## Change in volume per atom and distance to the site's neighbours of point defects in crystals that contain carbon

Below, the table shows the change in volume per atom and distance to the site's neighbours of 19 point defects in crystals that contain carbon, as we calculate them with PET-MAD-S 1.6 in UPET.

```
crystal,crystal structure,defect,change in volume (%),mean distance to neighbours (Å)
Si13C3,Pm,3.85% Sb,4.809,2.491
Nb2C,CdI2 type,25% S,4.713,2.348
WMoC,Pnc2,25% F,3.689,2.299
WSi4C5,R3m,6.67% P,2.861,2.272
TaC,rock salt,"Bi-doped, cell of 54 atoms",1.941,2.374
TiNbC2,R-3m,"Zr-doped, cell of 28 atoms",1.890,2.267
Nb2Si3C5,Imm2,10% B,1.865,2.064
NbSi2C3,P3m1,11.1% Y,1.506,2.279
SiC,P6_3mc,3.12% B,0.727,1.915
NbW2Mo3C6,P3m1,5.56% B,0.482,2.262
TaVC2,P4/mmm,"O-doped, cell of 32 atoms",0.185,2.292
In2CO,P-6m2,"N-doped, cell of 32 atoms",-0.194,2.318
Si5Ge2C3,Cm,10% Ga,-0.197,1.974
ZrNbC2,R-3m,14.3% Sc,-0.329,2.322
MoSi7C8,R3m,4.17% N,-0.463,1.907
Ta2NbC3,Immm,"W-doped, cell of 30 atoms",-0.572,2.210
Ti4NbAl2C3,R3m,6.25% V,-0.769,2.045
Si4PbC5,I-4,20% N,-1.748,1.947
Si3C,Imm2,3.33% B,-2.316,1.675
```

Of all the crystals here, Si13C3 with 3.85% Sb shows the largest change in volume per atom, at 4.809 %, while Si3C with 3.33% B shows the smallest change in volume per atom, at -2.316 %. Most crystals follow one pattern here: the larger the distance to the site's neighbours, the larger the change in volume per atom. The trend breaks for ZrNbC2 with 14.3% Sc and Nb2Si3C5 with 10% B. Although the distance to the site's neighbours of ZrNbC2 with 14.3% Sc is larger (2.322 Å, compared with 2.064 Å for Nb2Si3C5 with 10% B), the change in volume per atom of ZrNbC2 with 14.3% Sc is smaller (-0.329 %, compared with 1.865 %). Likewise, N-doped In2CO does not follow the tendency when we compare it with Zr-doped TiNbC2. Its distance to the site's neighbours is larger, 2.318 Å against 2.267 Å, but its change in volume per atom is smaller, -0.194 % against 1.890 %. With a distance to the site's neighbours of 2.299 Å for WMoC with 25% F and 2.322 Å for ZrNbC2 with 14.3% Sc, the two crystals are almost equal in this respect, yet the change in volume per atom is 3.689 % for WMoC with 25% F and -0.329 % for ZrNbC2 with 14.3% Sc.